PET-MAD-S 1.6+D3(BJ) calculations in UPET gave the mean nearest-neighbour distance, bulk modulus, shear modulus and formation energy listed here for 15 crystals of four elements.

```
crystal     structure  mean nearest-neighbour distance (Å)  bulk modulus (GPa)  shear modulus (GPa)  formation energy (eV/atom)
Ga8Te2Se5S       P3m1                                 2.46                  32                 19.4                       −0.62
Zn2CdHgS4         R3m                                 2.39                  67                 20.1                       −0.77
Li2NbAgS4       P-42m                                 2.37                  17                  9.4                       −1.09
HfSnSe3S         P3m1                                 2.64                  37                 21.4                       −1.07
AlGaB2N4         Amm2                                 1.69                 278                184.0                       −0.96
Zn2CdHgSe4        R3m                                 2.51                  55                 19.6                       −0.65
Zn5TeSeS3        Imm2                                 2.38                  68                 31.5                       −0.88
Ca2H2BrCl        P4mm                                 2.51                  35                 24.3                       −1.72
Cd2Hg2SeS3       Pmm2                                 2.56                  57                 12.5                       −0.54
ScAg2AsS4        P2/m                                 2.63                  78                 22.4                       −0.82
YSc2InN4          R3m                                 2.29                 182                124.1                       −1.65
BaCd2SeC         P3m1                                 2.56                  59                 32.8                       −0.22
Al10SbAsP8         Pm                                 2.37                  76                 43.6                       −0.63
ZnCd3Te2S2       Cmm2                                 2.51                  52                 17.3                       −0.68
YSc2InN4         Cccm                                 2.26                 180                125.2                       −1.64
```

At 278 GPa, the bulk modulus of AlGaB2N4 is the highest in the table. At 17 GPa, that of Li2NbAgS4 is the lowest. In most cases, a crystal with a higher bulk modulus also has a higher shear modulus. One exception is Cd2Hg2SeS3 compared with Ca2H2BrCl: a higher bulk modulus (57 GPa against 35 GPa), but a lower shear modulus (12.5 GPa against 24.3 GPa). Likewise, ScAg2AsS4 has a higher bulk modulus than BaCd2SeC (78 GPa against 59 GPa), yet its shear modulus is lower, at 22.4 GPa against 32.8 GPa. Mean bulk modulus: 213 GPa for the 3 crystals that contain nitrogen, 53 GPa for the others.